The table lists the lattice parameter b, band gap and density of 9 crystals of space group P1 that contain tellurium, calculated with PBE in VASP. PBE usually gives volumes slightly larger than measured, and so densities slightly too low. These results do not establish that every crystal listed can be synthesised. Some are known only as calculated structures.

| crystal | b (Å) | band gap (eV) | density (g/cm³) |
|---|---|---|---|
| HgCdTe2 | 8.044 | 0.34 | 7.23 |
| Pb4AsTe2Br | 9.132 | 0.26 | 7.61 |
| Te7Se2 | 7.324 | 0.31 | 5.81 |
| Li3SbTe4O12 | 6.580 | 2.42 | 4.74 |
| Li3VTe4O12 | 6.539 | 1.94 | 4.48 |
| GeSnSb4Te8 | 7.502 | 0.15 | 5.76 |
| Li3NbTe4O12 | 6.580 | 3.01 | 4.63 |
| In2CdTe4 | 7.833 | 0.43 | 5.43 |
| Li3TaTe4O12 | 6.574 | 3.05 | 5.12 |

The lattice parameter b ranges from 6.539 Å for Li3VTe4O12 to 9.132 Å for Pb4AsTe2Br. A higher density tends to go with a larger lattice parameter b in this table. Te7Se2 departs from this tendency: its density is higher than that of In2CdTe4 (5.81 g/cm³ against 5.43 g/cm³), yet its lattice parameter b is smaller (7.324 Å against 7.833 Å). Among the 4 crystals that contain oxygen, the mean lattice parameter b is 6.568 Å, against 7.967 Å for all other entries.